This entry collects maximum gap near the Fermi level and defect formation energy for 11 point defects in crystals that contain phosphorus. The values come from r2SCAN calculations carried out in GPAW.

| crystal | crystal structure | defect | max. gap near the Fermi level (eV) | defect formation energy (eV) |
|---|---|---|---|---|
| AlPS4 | I-4 | Al-on-P antisite, cell of 30 atoms | 2.380 | 0.4 |
| AlP | zinc blende | Li interstitial, cell of 55 atoms | 1.897 | 0.4 |
| B2PN | R3m | B-on-P antisite, cell of 52 atoms | 0.203 | 0.7 |
| NaSnP | P6_3mc | P interstitial, cell of 25 atoms | 0.504 | 1.7 |
| Al4As3P | P-43m | H interstitial, cell of 33 atoms | 1.309 | 2.1 |
| AlInAsP | P3m1 | P interstitial, cell of 37 atoms | 0.558 | 2.8 |
| AlIn3P4 | P-43m | P interstitial, cell of 33 atoms | 0.495 | 3.1 |
| In2AsP | P-4m2 | P vacancy, cell of 31 atoms | 0.739 | 3.1 |
| B2AsP | P-4m2 | B vacancy, cell of 31 atoms | 0.637 | 3.4 |
| Cs3P2Cl9 | P-3m1 | Cs vacancy (site 2 of 2), cell of 27 atoms | 2.015 | 4.7 |
| B6P | R-3m | B interstitial, cell of 29 atoms | 0.736 | 5.7 |

The defect formation energy shows no obvious dependence on the maximum gap near the Fermi level across the table. The maximum gap near the Fermi level ranges from 0.203 eV for the B-on-P antisite in B2PN to 2.380 eV for the Al-on-P antisite in AlPS4.

All defects are taken as neutral. Their energies refer to exchange of atoms with the pure elements.